The mean nearest-neighbour distance, density of states near the Fermi level and surface energy of 11 films with (100) faces are tabulated below. I obtained them from calculations with PBEsol, carried out in VASP 6.6.1.

| crystal | crystal structure | film | mean nearest-neighbour distance (Å) | DOS within 0.2 eV of the Fermi level (states/eV per atom) | surface energy (J/m²) |
|---|---|---|---|---|---|
| ZrTi(100) | Pmmn | 6.1 Å | 2.82 | 1.51 | 1.8 |
| Co2Sb(100) | P4/nmm | 5.6 Å | 2.43 | 1.26 | 1.5 |
| Ni3Cu4(100) | C2/m | 4.1 Å | 2.41 | 1.25 | 2.1 |
| MoSi2(100) | I4/mmm | 4.8 Å | 2.54 | 0.85 | 2.9 |
| KNi2Se2(100) | I4/mmm | 3.9 Å | 2.44 | 0.78 | 0.4 |
| AlNi(100) | C2/m | 5.3 Å | 2.43 | 0.70 | 2.1 |
| InNiAg(100) | I4mm | 7.9 Å | 2.59 | 0.60 | 1.3 |
| BaPtSi3(100) | I4mm | 4.4 Å | 2.60 | 0.55 | 1.0 |
| ZrSi(100) | Pnma | 10.4 Å | 2.56 | 0.54 | 2.6 |
| In4NiAg(100) | I422 | 13.3 Å | 2.68 | 0.47 | 0.7 |
| SiC(100) | Ama2 | 5.7 Å | 1.69 | 0.34 | 0.2 |

Surface energy and mean nearest-neighbour distance do not appear to be related in any obvious way here.